Mean nearest-neighbour distance, density of states near the Fermi level and work function calculated for films that contain germanium

Using SIESTA, the mean nearest-neighbour distance, density of states near the Fermi level and work function of the 8 films that contain germanium collected in this table were computed with RPBE.

\begin{tabular}{lrrrrr}
\hline
crystal & crystal structure & film & mean nearest-neighbour distance (Å) & DOS within 0.2 eV of the Fermi level (states/eV per atom) & work function (eV) \\
\hline
CoNi3Si3Ge(100) & – & 8 Å, Ge at the surface & 2.3103 & 0.438 & 4.637 \\
Ni2Pd2Si3Ge(010) & – & 11 Å, Ge at the surface & 2.3902 & 0.480 & 4.417 \\
MnAlGe(100) & – & 8 Å, Mn at the surface & 2.5000 & 0.523 & 4.319 \\
MnAl2FeGe2(100) & – & 8 Å, Fe at the surface & 2.4893 & 0.552 & 4.278 \\
MnCrAl2Ge2(100) & – & 8 Å, Cr at the surface & 2.5001 & 0.491 & 4.135 \\
Li5Ga6Ru5Ge4(110) & – & 11 Å, Ge at the surface & 2.6023 & 0.545 & 3.961 \\
ZrNiGe2(100) & Pmn2\_1 & 7.9 Å & 2.5386 & 0.610 & 3.800 \\
HfMnAl2Ge2(100) & – & 8 Å, Hf at the surface & 2.4937 & 0.376 & 3.005 \\
\hline
\end{tabular}

In most cases, a larger mean nearest-neighbour distance goes together with a smaller work function. An exception is MnCrAl2Ge2(100): its mean nearest-neighbour distance (2.5001 Å) is larger than that of HfMnAl2Ge2(100) (2.4937 Å), yet its work function, 4.135 eV, is larger than that of HfMnAl2Ge2(100) (3.005 eV). The crystals MnAlGe(100) and HfMnAl2Ge2(100) have almost the same mean nearest-neighbour distance, 2.5000 Å and 2.4937 Å, but clearly different values of work function, 4.319 eV and 3.005 eV. Of all entries, CoNi3Si3Ge(100) has the smallest mean nearest-neighbour distance at 2.3103 Å, whereas Li5Ga6Ru5Ge4(110) reaches 2.6023 Å, the largest mean nearest-neighbour distance listed.